## Point defects in crystals that contain oxygen: maximum atomic spin moment and gap between filled and empty levels

The maximum atomic spin moment and gap between filled and empty levels were calculated for 14 point defects in crystals that contain oxygen. The method is PBEsol. The program is CP2K. Before these calculations, the structures were relaxed with HSE06.

```json
[
  {"crystal": "LiC2O2", "crystal structure": "C2/m", "defect": "P-doped, cell of 50 atoms", "max. spin moment of an atom (μB)": 0.5, "gap between filled and empty levels (eV)": 0.71},
  {"crystal": "BaWO4", "crystal structure": "I4_1/a", "defect": "P-doped, cell of 24 atoms", "max. spin moment of an atom (μB)": 0.8, "gap between filled and empty levels (eV)": 0.27},
  {"crystal": "MgO", "crystal structure": "rock salt", "defect": "3.7% Nb", "max. spin moment of an atom (μB)": 2.9, "gap between filled and empty levels (eV)": 0.00},
  {"crystal": "Nb2O5", "crystal structure": "C2/c", "defect": "Ge-doped, cell of 28 atoms", "max. spin moment of an atom (μB)": 0.7, "gap between filled and empty levels (eV)": 0.41},
  {"crystal": "TiO2", "crystal structure": "I4_1/amd", "defect": "P-doped, cell of 30 atoms", "max. spin moment of an atom (μB)": 0.8, "gap between filled and empty levels (eV)": 0.58},
  {"crystal": "Al2O3", "crystal structure": "R-3c", "defect": "Ru-doped, cell of 70 atoms", "max. spin moment of an atom (μB)": 0.9, "gap between filled and empty levels (eV)": 0.18},
  {"crystal": "SrTiO3", "crystal structure": "I4/mcm", "defect": "Si-doped, cell of 40 atoms", "max. spin moment of an atom (μB)": 1.4, "gap between filled and empty levels (eV)": 0.43},
  {"crystal": "V2O5", "crystal structure": "C2/c", "defect": "3.33% N", "max. spin moment of an atom (μB)": 0.9, "gap between filled and empty levels (eV)": 0.65},
  {"crystal": "MnNiHO3", "crystal structure": "Cmc2_1", "defect": "Au-doped, cell of 24 atoms", "max. spin moment of an atom (μB)": 3.8, "gap between filled and empty levels (eV)": 0.79},
  {"crystal": "Ca2SnO4", "crystal structure": "Pbam", "defect": "V-doped, cell of 28 atoms", "max. spin moment of an atom (μB)": 1.1, "gap between filled and empty levels (eV)": 0.84},
  {"crystal": "NbAlO4", "crystal structure": "C2/m", "defect": "P-doped, cell of 48 atoms", "max. spin moment of an atom (μB)": 0.7, "gap between filled and empty levels (eV)": 0.71},
  {"crystal": "LaVO4", "crystal structure": "P2_1/c", "defect": "Ti-doped, cell of 24 atoms", "max. spin moment of an atom (μB)": 0.7, "gap between filled and empty levels (eV)": 0.55},
  {"crystal": "Sc6TeO12", "crystal structure": "R-3", "defect": "Pb-doped, cell of 38 atoms", "max. spin moment of an atom (μB)": 0.7, "gap between filled and empty levels (eV)": 0.10},
  {"crystal": "BaTiO3", "crystal structure": "R3m", "defect": "Ge-doped, cell of 35 atoms", "max. spin moment of an atom (μB)": 1.5, "gap between filled and empty levels (eV)": 0.65}
]
```

Knowing the gap between filled and empty levels does not help to predict the maximum atomic spin moment in this set.